For 8 crystals of space group I4/mmm, the density, Young's modulus and elastic constant C13 given here were calculated with SevenNet-0, using SevenNet.

| crystal | density (g/cm³) | Young's modulus (GPa) | C13 (GPa) |
|---|---|---|---|
| NbW2 | 15.168 | 110.4 | 223.29 |
| Ta2Mo3 | 12.862 | 118.5 | 200.16 |
| InCo2Ni | 9.127 | 82.8 | 128.74 |
| Li2Ta2PbO7 | 7.803 | 169.6 | 67.30 |
| Ce2InO2 | 6.714 | 93.8 | 49.22 |
| Ba4CdO5 | 5.983 | 73.6 | 32.12 |
| NaYBi | 5.283 | 12.1 | 15.88 |
| SrCaCr2O4 | 4.476 | 127.8 | 26.65 |

With 15.168 g/cm³, NbW2 shows the highest density of the set, while SrCaCr2O4, with 4.476 g/cm³, shows the lowest. Crystals with a higher density tend, on the whole, to have a higher elastic constant C13 as well. One departure from this pattern concerns NaYBi and SrCaCr2O4. The density of NaYBi is higher (5.283 g/cm³ against 4.476 g/cm³), while its elastic constant C13 is lower (15.88 GPa against 26.65 GPa).